### Crystals that contain bismuth: mean nearest-neighbour distance and minimum direct gap

The table below lists the mean nearest-neighbour distance and minimum direct gap of 14 crystals that contain bismuth, all calculated with LAK in VASP.

\begin{tabular}{lrrr}
\hline
crystal & structure & mean nearest-neighbour distance (Å) & minimum direct gap (eV) \\
\hline
BiPO4 & Cmcm & 1.684 & 4.69 \\
Sr2BiSbO6 & C2/m & 2.141 & 3.58 \\
Ca3BiN & Pm-3m & 2.669 & 0.52 \\
AlBiO3 & cubic perovskite & 2.048 & 2.66 \\
ZnBiAsSe & R3m & 2.595 & 0.69 \\
B3BiO6 & C2 & 1.451 & 4.77 \\
AgBiO2 & R-3m & 2.177 & 2.44 \\
LiV4BiO12 & P-1 & 1.794 & 1.97 \\
Cs2AgBiCl6 & Fm-3m & 2.946 & 3.43 \\
TaSn2BiO6 & R-3 & 2.113 & 2.38 \\
CuBiF4 & R-3m & 2.318 & 1.01 \\
RbMnBi & P4/nmm & 3.233 & 0.58 \\
KMnBi & P4/nmm & 3.183 & 0.68 \\
BaSrScBiO6 & R3 & 2.225 & 2.33 \\
\hline
\end{tabular}

The minimum direct gap and the mean nearest-neighbour distance run roughly against each other: a larger minimum direct gap usually comes with a smaller mean nearest-neighbour distance. Cs2AgBiCl6 and LiV4BiO12 go against this trend. Cs2AgBiCl6 has the larger minimum direct gap of the two (3.43 eV against 1.97 eV), yet its mean nearest-neighbour distance, 2.946 Å, is larger than that of LiV4BiO12, 1.794 Å.